**Point defects in crystals that contain hafnium compared by density of states near the Fermi level and substitution energy**

Given: the density of states near the Fermi level and substitution energy of 18 point defects in crystals that contain hafnium, as calculated with r2SCAN in the unnamed plane-wave code.

```
crystal,crystal structure,defect,DOS within 0.4 eV of the Fermi level (states/eV per atom),substitution energy (eV)
SrHfP2,R-3m,"Eu-doped, cell of 28 atoms",0.25,-0.41
HfB2,P6/mmm,"Zr-doped, cell of 24 atoms",0.10,0.02
Hf3CN2,Immm,"B-doped, cell of 30 atoms",0.23,0.78
HfTiNbN3,Imm2,"As-doped, cell of 30 atoms",0.36,4.86
HfNi2Si2,I4/mmm,"Ge-doped, cell of 45 atoms",0.51,0.75
ZrHf2TiN4,C2/m,"O-doped, cell of 32 atoms",0.36,-1.31
HfTaNbC3,I4mm,"Sn-doped, cell of 30 atoms",0.27,5.38
HfTi3,P4/mmm,"V-doped, cell of 32 atoms",1.48,0.30
Y4HfN5,I4/m,"B-doped, cell of 30 atoms",0.11,3.99
HfTa2C3,Immm,"O-doped, cell of 30 atoms",0.26,-2.74
HfPt3,P6_3/mmc,"Y-doped, cell of 32 atoms",0.34,0.24
Hf2Ti2NbN5,R3m,"Sb-doped, cell of 40 atoms",0.38,6.34
ZrHfC,Pmn2_1,"Mo-doped, cell of 24 atoms",0.54,0.82
HfW2,cubic Laves,"Zr-doped, cell of 24 atoms",0.41,0.08
Hf5NbC6,P-3m1,"Sn-doped, cell of 48 atoms",0.16,5.49
Hf2Ge,I4/mcm,"Ta-doped, cell of 24 atoms",0.37,0.49
Hf5C2N3,R-3m,"P-doped, cell of 30 atoms",0.23,2.89
ZrHf2Ta3N6,P3m1,"O-doped, cell of 48 atoms",0.29,-0.85
```

At 1.48 states/eV per atom, the density of states near the Fermi level of V-doped HfTi3 is the highest. At 0.10 states/eV per atom, that of Zr-doped HfB2 is the lowest. Across this table, substitution energy and density of states near the Fermi level vary without a clear connection. Each defect is neutral, and its energy is taken for atoms exchanged with the pure elements.